**Table of volume per atom, static permittivity and electronic permittivity for crystals of space group P-3m1**

The volume per atom, static permittivity and electronic permittivity of 8 crystals of space group P-3m1 were calculated with LDA, using VASP 6.6.1, and are collected in the table.

```
crystal    volume per atom (Å³)  static relative permittivity  electronic relative permittivity
MgBe2As2                   15.3                         18.12                              10.7
ScGaCu2O4                  11.4                         11.54                               6.0
ScAlCu2O4                  11.0                         11.16                               5.9
La2O3                      15.6                         23.97                               4.9
LaYO3                      14.2                         22.48                               4.8
Y2O3                       12.9                         17.79                               4.5
Lu2O3                      11.8                         17.19                               4.4
Mg5ZnO6                     9.1                         11.16                               3.4
```

Crystals with a higher static permittivity mostly have a larger volume per atom as well. The tendency does not hold for LaYO3 and MgBe2As2. Although LaYO3 has the higher static permittivity of the two (22.48, 18.12), its volume per atom of 14.2 Å³ is smaller than the 15.3 Å³ of MgBe2As2. La2O3 has the largest volume per atom in the table (15.6 Å³) and Mg5ZnO6 the smallest (9.1 Å³).